Hydrogen interstitials: calculated maximum gap near the Fermi level and maximum shift of a host atom

Below we give the maximum gap near the Fermi level and maximum shift of a host atom for 11 hydrogen interstitials, as calculated with PBEsol in the unnamed plane-wave code.

```
crystal       crystal structure                                                                     defect  max. gap near the Fermi level (eV)  max. shift of a host atom (Å)
MgNb2S4                    Pnnm                                           H interstitial, cell of 29 atoms                               0.256                           0.06
GaN                 zinc blende                                           H interstitial, cell of 33 atoms                               1.666                           0.18
GaInO3                      R32                                           H interstitial, cell of 41 atoms                               1.547                           0.24
MnCdSe2                      Cm                                           H interstitial, cell of 33 atoms                               0.698                           0.30
Al2O3                       R-3                                           H interstitial, cell of 71 atoms                               5.689                           0.34
In2O3                      R-3c                                           H interstitial, cell of 41 atoms                               1.034                           0.38
AlGaIn4P6                    Cm                                           H interstitial, cell of 37 atoms                               0.924                           0.50
GaAs                     Cmc2_1  H interstitial, +1% biaxial strain in the (10-10) plane, cell of 33 atoms                               0.259                           0.50
CaMo2PbO8                   I-4                                           H interstitial, cell of 25 atoms                               1.989                           0.53
Cd2AsP3                      C2                                           H interstitial, cell of 25 atoms                               0.725                           0.62
CsKAg4IBrCl4                 Pm                                           H interstitial, cell of 25 atoms                               1.124                           1.90
```

The entries do not reveal a consistent dependence of the maximum shift of a host atom on the maximum gap near the Fermi level. The table spans maximum shift of a host atom values between 0.06 Å, for the H interstitial in MgNb2S4, and 1.90 Å, for the H interstitial in CsKAg4IBrCl4.